# Table: change in volume per atom and maximum gap near the Fermi level of point defects in crystals that contain oxygen

Using the unnamed code at the HSE06 level, we calculated the change in volume per atom and maximum gap near the Fermi level of 9 point defects in crystals that contain oxygen. The values are listed below.

| crystal | crystal structure | defect | change in volume (%) | max. gap near the Fermi level (eV) |
|---|---|---|---|---|
| MgGeO3 | R-3 | 16.7% S | 21.3 | 4.503 |
| SiO2 | Ibam | 8.33% Se | 8.8 | 5.256 |
| Y2O3 | P-3m1 | Se-doped, cell of 45 atoms | 3.7 | 4.931 |
| SrTiO3 | I4/mcm | Cl-doped, cell of 40 atoms | 3.6 | 3.426 |
| MgO | rock salt | 6.25% Nb | 2.5 | 4.215 |
| LaTaO4 | Cmc2_1 | Nb-doped, cell of 24 atoms | -0.2 | 4.812 |
| WO3 | P6/mmm | Te-doped, cell of 24 atoms | -0.7 | 1.823 |
| Ta2O5 | Pmmn | 6.25% Cr | -0.9 | 2.363 |
| BaTiO3 | P4mm | Sr-doped, cell of 40 atoms | -1.0 | 3.375 |

At the top of the range for maximum gap near the Fermi level is SiO2 with 8.33% Se, with 5.256 eV. At the bottom is Te-doped WO3, with 1.823 eV. There is a general tendency for the maximum gap near the Fermi level to rise with the change in volume per atom: a larger change in volume per atom mostly goes with a larger maximum gap near the Fermi level. MgGeO3 with 16.7% S and Se-doped Y2O3 go against this tendency. The change in volume per atom is larger for MgGeO3 with 16.7% S (21.3 %) than for Se-doped Y2O3 (3.7 %), whereas the maximum gap near the Fermi level of MgGeO3 with 16.7% S, 4.503 eV, is smaller than that of Se-doped Y2O3, 4.931 eV.